**Calculated densities of states near the Fermi level of crystals that contain oxygen**

The densities of states near the Fermi level shown here for 17 crystals that contain oxygen were not measured but calculated, with r2SCAN as implemented in Quantum ESPRESSO 7.5. The atomic positions and cell shapes were taken from an earlier relaxation with PBEsol. The mean atomic mass required no calculation of the crystal and was obtained from the formula alone.

| crystal | mean atomic mass (u) | DOS within 0.2 eV of the Fermi level (states/eV per atom) |
|---|---|---|
| AgAuO2 (P-3m1) | 84.2 | 0.58 |
| WO2 (rutile) | 71.9 | 0.25 |
| LaCuPO (P4/nmm) | 62.4 | 0.38 |
| LaMnPO (P4/nmm) | 60.2 | 0.38 |
| Ba2CaOsO6 (Fm-3m) | 60.1 | 0.43 |
| NbWO4 (Cmmm) | 56.8 | 0.50 |
| Ba2ZrMoO6 (Fm-3m) | 55.8 | 0.31 |
| RuWO5 (Amm2) | 52.1 | 0.23 |
| CdCuO2 (P-4m2) | 52.0 | 0.24 |
| LaNiO3 (R-3c) | 49.1 | 0.31 |
| Y2CuO4 (I4/mmm) | 43.6 | 0.09 |
| TcO2 (I4_1/amd) | 43.0 | 0.76 |
| MoO2 (P4_2/mnm) | 42.6 | 0.19 |
| V4P2O (P-6m2) | 40.2 | 1.09 |
| ZnCuO2 (R3m) | 40.2 | 0.62 |
| CuO (wurtzite) | 39.8 | 1.09 |
| V2O5 (I4/mmm) | 26.0 | 0.22 |

For TcO2 and MoO2, the mean atomic mass nearly coincided (43.0 u against 42.6 u), but the density of states near the Fermi level did not (0.76 states/eV per atom against 0.19 states/eV per atom). The values in the table gave no indication that the density of states near the Fermi level depended on the mean atomic mass in a systematic way.